Below are maximum atomic spin moment and density of states near the Fermi level for 12 crystals that contain cobalt. Every value comes from PBEsol calculations done in Quantum ESPRESSO.

| crystal | max. spin moment of an atom (μB) | DOS within 0.2 eV of the Fermi level (states/eV per atom) |
|---|---|---|
| Mn2CoCuSb2 (P-4m2) | 3.50 | 0.280 |
| MnCoNi3Pt3 (P-4m2) | 3.50 | 1.019 |
| Li2MnCoO4 (I-4m2) | 2.78 | 0.242 |
| Cs2CoCuF6 (Fm-3m) | 2.62 | 1.101 |
| CoNi2Pt2 (Imm2) | 1.95 | 1.250 |
| CoCuPt2 (R3m) | 1.91 | 0.833 |
| Co2Ir (P-3m1) | 1.76 | 0.934 |
| CoNiCu2 (I-4m2) | 1.62 | 1.220 |
| CoAu2Sn (Heusler) | 1.48 | 1.256 |
| La2CoGeO6 (P4/mmm) | 1.33 | 0.270 |
| Al5Co4Au (Cm) | 0.68 | 0.794 |
| Co3Ni3Sb2 (P4mm) | 0.59 | 0.763 |

The highest density of states near the Fermi level in the table belongs to CoAu2Sn (1.256 states/eV per atom), the lowest density of states near the Fermi level to Li2MnCoO4 (0.242 states/eV per atom). No clear relation between maximum atomic spin moment and density of states near the Fermi level shows up in this table. Among the 3 crystals that contain manganese, the mean density of states near the Fermi level comes to 0.514 states/eV per atom, while the others have a mean of 0.936 states/eV per atom.